For 14 crystals of space group C222 that contain silicon, we calculated the densities of states near the Fermi level with PBE, using CP2K 2026.2, and the results are collected in the table below. The crystal structures used here had been relaxed beforehand with a different method, PBEsol. No calculation is needed for the mean atomic mass, which follows from the formula of each crystal.

```
crystal,DOS within 0.2 eV of the Fermi level (states/eV per atom),mean atomic mass (u)
Ta2CrSi6,0.39,64.7
Nb2VSi6,0.44,45.0
Hf2CoRu3Si4,0.44,83.1
HfNb2Si6,0.23,59.2
Ta2WSi6,0.28,79.4
NbW2Si6,0.24,69.9
Ta2MoSi6,0.30,69.6
Ta3Si2Ge4,0.38,98.8
TiTa2Si6,0.23,64.3
HfTa2Si6,0.21,78.8
Hf2CoPt3Si4,0.49,111.3
Hf2CoNi3Si4,0.48,70.4
Ta2NbSi6,0.36,69.3
AlSi2O6,0.68,19.9
```

Across these crystals, knowing the mean atomic mass says little about the density of states near the Fermi level. With an almost equal mean atomic mass, 69.9 u for NbW2Si6 and 70.4 u for Hf2CoNi3Si4, the two crystals still differ clearly in their density of states near the Fermi level: 0.24 states/eV per atom against 0.48 states/eV per atom.